**Results for point defects in crystals that contain magnesium: distance to the site's neighbours and change in volume per atom**

Calculations with MACE-MPA-0 in MACE give the distance to the site's neighbours and change in volume per atom of 9 point defects in crystals that contain magnesium. The table collects the results.

```
crystal,crystal structure,defect,mean distance to neighbours (Å),change in volume (%)
MgSc2S4,spinel,"In-doped, cell of 28 atoms",2.653,0.61
MgHgSe2,P6_3mc,"Te-doped, cell of 32 atoms",2.790,1.50
MgCd,P3m1,"16.7% In, +1.5% biaxial strain in the (0001) plane",3.230,0.77
Mg2Zn5O7,R3m,"Ag-doped, cell of 42 atoms",2.265,1.63
MgZnO2,P3m1,11.1% Al,1.811,-0.14
Mg3TeO6,R-3,"N-doped, cell of 40 atoms",2.080,1.04
MgSiO3,Pnma,"As-doped, cell of 40 atoms",2.335,7.55
MgCN2,P6_3/mmc,"Au-doped, cell of 72 atoms",2.399,0.75
MgSbF5,P2_1/c,"Fe-doped, cell of 28 atoms",2.124,1.53
```

Of all entries, MgCd with 16.7% In has the largest distance to the site's neighbours (3.230 Å). At the other end stands MgZnO2 with 11.1% Al, with 1.811 Å. No clear connection between the change in volume per atom and the distance to the site's neighbours can be seen here.